Here are 10 films with (10-10) faces, each with its work function and density of states near the Fermi level as calculated with PBEsol in CP2K 2026.2. The geometries used here had been relaxed with r2SCAN first.

| crystal | crystal structure | film | work function (eV) | DOS within 0.2 eV of the Fermi level (states/eV per atom) |
|---|---|---|---|---|
| Nb2Al3Cu(10-10) | P6_3/mmc | 13.3 Å | 4.3 | 0.518 |
| RhPb(10-10) | P6/mmm | 18.0 Å | 4.1 | 0.577 |
| Ta2NbP3(10-10) | P-62m | 19.7 Å | 4.4 | 0.342 |
| PdTe(10-10) | NiAs type | 7.2 Å | 4.7 | 0.559 |
| Ta2C(10-10) | CdI2 type | 5.4 Å | 3.8 | 0.956 |
| NbMo2(10-10) | P-3m1 | 15.5 Å | 4.1 | 0.714 |
| ScOs2(10-10) | P6_3/mmc | 13.4 Å | 3.6 | 1.114 |
| CaMg2(10-10) | P6_3/mmc | 5.4 Å | 2.8 | 0.710 |
| NiAs(10-10) | NiAs type | 15.6 Å | 4.9 | 0.585 |
| HfNi2Sb(10-10) | P6_3/mmc | 3.6 Å | 3.9 | 1.048 |

As a rule, a larger work function comes with a lower density of states near the Fermi level here, with some exceptions. NiAs(10-10) and Nb2Al3Cu(10-10) run the other way. The work function of NiAs(10-10), at 4.9 eV, is larger than the 4.3 eV of Nb2Al3Cu(10-10), yet the density of states near the Fermi level of NiAs(10-10) is higher, at 0.585 states/eV per atom against 0.518 states/eV per atom. Crystals that contain niobium (3 of them) average 0.525 states/eV per atom in density of states near the Fermi level, against 0.793 states/eV per atom for the remainder. The highest density of states near the Fermi level belongs to ScOs2(10-10) (1.114 states/eV per atom), the lowest density of states near the Fermi level to Ta2NbP3(10-10) (0.342 states/eV per atom).